## Computed gap between filled and empty levels and maximum atomic spin moment of point defects in crystals that contain oxygen

The table lists 8 point defects in crystals that contain oxygen together with their gap between filled and empty levels and maximum atomic spin moment, calculated with r2SCAN+rVV10 in the unnamed plane-wave code. All calculations use structures relaxed beforehand with HSE06.

| crystal | crystal structure | defect | gap between filled and empty levels (eV) | max. spin moment of an atom (μB) |
|---|---|---|---|---|
| Sr2GeO4 | Ama2 | La-doped, cell of 28 atoms | 0.630 | 0.17 |
| TaNO | C2/m | Ir-doped, cell of 36 atoms | 0.702 | 0.73 |
| BaAl2O4 | P6_322 | 8.33% Pb | 0.751 | 0.19 |
| AuPO4 | C2/c | Ge-doped, cell of 36 atoms | 0.782 | 0.58 |
| Nb2O5 | C2/c | Pt-doped, cell of 28 atoms | 0.815 | 0.62 |
| Ba2LaRuO6 | R-3 | S-doped, cell of 30 atoms | 0.850 | 1.80 |
| La2MgHfO6 | P2_1/c | N-doped, cell of 40 atoms | 1.311 | 0.69 |
| BaNi2As2O8 | R-3 | P-doped, cell of 52 atoms | 2.722 | 1.70 |

Crystals with a larger gap between filled and empty levels tend to have a larger maximum atomic spin moment as well. Of Ge-doped AuPO4 and Ir-doped TaNO, it is Ge-doped AuPO4 that has the larger gap between filled and empty levels (0.782 eV, against 0.702 eV for Ir-doped TaNO). Its maximum atomic spin moment, however, is smaller: 0.58 μB against 0.73 μB.